## Films with (100) faces: mean nearest-neighbour distance, surface energy, density of states near the Fermi level and work function

Calculated with PBEsol in the unnamed code: mean nearest-neighbour distance, surface energy, density of states near the Fermi level and work function of 7 films with (100) faces.

\begin{tabular}{lrrrrrr}
\hline
crystal & crystal structure & film & mean nearest-neighbour distance (Å) & surface energy (J/m²) & DOS within 0.2 eV of the Fermi level (states/eV per atom) & work function (eV) \\
\hline
Ta8W(100) & I4/mmm & 19.6 Å & 2.76 & 2.8 & 0.98 & 3.913 \\
CaFe2As2(100) & I4/mmm & 5.9 Å & 2.41 & 1.6 & 0.80 & 3.856 \\
WGeSn(100) & C2/m & 17.3 Å & 2.73 & 1.3 & 0.59 & 4.432 \\
W2MoSi6(100) & C2/m & 11.7 Å & 2.55 & 2.8 & 0.44 & 4.458 \\
ScPd7As2(100) & I4/mmm & 8.0 Å & 2.51 & 1.4 & 0.41 & 4.535 \\
Cd2SeS(100) & P4/nmm & 6.0 Å & 2.65 & 0.7 & 0.30 & 4.933 \\
Si2Ge4Sn3C(100) & Imm2 & 6.0 Å & 2.28 & 0.9 & 0.25 & 4.625 \\
\hline
\end{tabular}

The density of states near the Fermi level ranges from 0.25 states/eV per atom for Si2Ge4Sn3C(100) to 0.98 states/eV per atom for Ta8W(100). Mostly, the density of states near the Fermi level is lower in crystals whose work function is larger. Ta8W(100) and CaFe2As2(100) go against this. Ta8W(100) has the larger work function (3.913 eV against 3.856 eV), yet its density of states near the Fermi level is higher: 0.98 states/eV per atom against 0.80 states/eV per atom. Of the crystals listed, 3 contain tungsten. For them the density of states near the Fermi level averages 0.67 states/eV per atom. The remaining crystals average 0.44 states/eV per atom.